Computed volume per atom and density in elemental crystals

Here I collect 11 elemental crystals together with their volume per atom and density. All values come from my own PBEsol calculations in the unnamed plane-wave code.

<table>
<tr><th>crystal</th><th>structure</th><th>volume per atom (Å³)</th><th>density (g/cm³)</th></tr>
<tr><td>Cl</td><td>P3_121</td><td>31.37</td><td>1.9</td></tr>
<tr><td>S</td><td>R-3</td><td>23.56</td><td>2.3</td></tr>
<tr><td>B</td><td>Fmmm</td><td>6.67</td><td>2.7</td></tr>
<tr><td>Ba</td><td>Cmmm</td><td>81.35</td><td>2.8</td></tr>
<tr><td>Zr</td><td>P6_3/mmc</td><td>25.53</td><td>5.9</td></tr>
<tr><td>Zr</td><td>bcc</td><td>22.00</td><td>6.9</td></tr>
<tr><td>Sn</td><td>Pm-3m</td><td>27.91</td><td>7.1</td></tr>
<tr><td>Yb</td><td>fcc</td><td>32.55</td><td>8.8</td></tr>
<tr><td>Bi</td><td>I4/mcm</td><td>38.40</td><td>9.0</td></tr>
<tr><td>Bi</td><td>Pm-3n</td><td>30.81</td><td>11.3</td></tr>
<tr><td>Pt</td><td>P2_1/m</td><td>15.23</td><td>21.3</td></tr>
</table>

Of the crystals in the table, Ba has the largest volume per atom (81.35 Å³) and B the smallest (6.67 Å³). I can make out no clear relation between density and volume per atom in this table. To get the density, I divide the mean atomic mass (in u) by the volume per atom (in Å³) and multiply by 1.6605, which gives g/cm³.